# Mean nearest-neighbour distance and minimum direct gap in crystals of three elements

This table covers 12 crystals of three elements. For each, it gives the mean nearest-neighbour distance and minimum direct gap. We calculated them with PBE in Quantum ESPRESSO.

| crystal | structure | mean nearest-neighbour distance (Å) | minimum direct gap (eV) |
|---|---|---|---|
| TiGe3O8 | C2/m | 1.90 | 1.95 |
| HfSiO4 | C2/m | 1.84 | 4.37 |
| ZnSiO3 | Ibam | 1.70 | 3.58 |
| Sc5GaN6 | P-62m | 2.09 | 0.85 |
| MgZnF4 | P-42_1m | 2.03 | 5.04 |
| K6CdCl8 | Fm-3m | 2.94 | 4.09 |
| KScBr4 | Cmmm | 2.75 | 2.42 |
| HfSi2N4 | Pm | 1.79 | 2.55 |
| Zr2HfO6 | P-3m1 | 2.20 | 3.71 |
| Mg3ZnO4 | P3m1 | 1.99 | 2.11 |
| Sc4InN5 | R-3m | 2.26 | 1.43 |
| ZnHgF4 | I4_1/amd | 2.28 | 1.52 |

In this table, the mean nearest-neighbour distance of K6CdCl8 is the largest, at 2.94 Å. That of ZnSiO3 is the smallest, at 1.70 Å. The mean nearest-neighbour distance and the minimum direct gap appear unrelated in this table.